# Crystals that contain manganese: volume per atom and density

This table holds the volume per atom and density of 8 crystals that contain manganese. The numbers come from MACE-MPA-0 calculations run in MACE. The mean atomic mass does not come from the calculations. You can get it from the formula alone.

```
crystal          structure  mean atomic mass (u)  volume per atom (Å³)  density (g/cm³)
MnFeNi2PdPt3          Amm2                 115.0                 13.91             13.7
MnIrGe2             P6/mmm                  98.1                 16.27             10.0
Mn3Cu5Ag2           P4/mmm                  69.8                 14.02              8.3
MnBiO3                 R3m                  62.4                 13.21              7.8
MnAlCo2            Heusler                  49.9                 11.70              7.1
MnFe2Si            Heusler                  48.7                 10.85              7.4
MnCoSi        half-Heusler                  47.3                 13.50              5.8
YScMn2O6             P-3m1                  34.0                 12.37              4.6
```

As a rule, a higher mean atomic mass comes with a larger volume per atom. There may be exceptions. Compare MnAlCo2 (mean atomic mass 49.9 u, volume per atom 11.70 Å³) with MnCoSi (mean atomic mass 47.3 u, volume per atom 13.50 Å³). MnAlCo2 has the higher mean atomic mass, yet the smaller volume per atom. There is a further exception. MnFe2Si has a higher mean atomic mass than YScMn2O6, 48.7 u against 34.0 u. Its volume per atom, however, is smaller. The values are 10.85 Å³ for MnFe2Si and 12.37 Å³ for YScMn2O6. The volume per atom spans from 10.85 Å³ for MnFe2Si to 16.27 Å³ for MnIrGe2.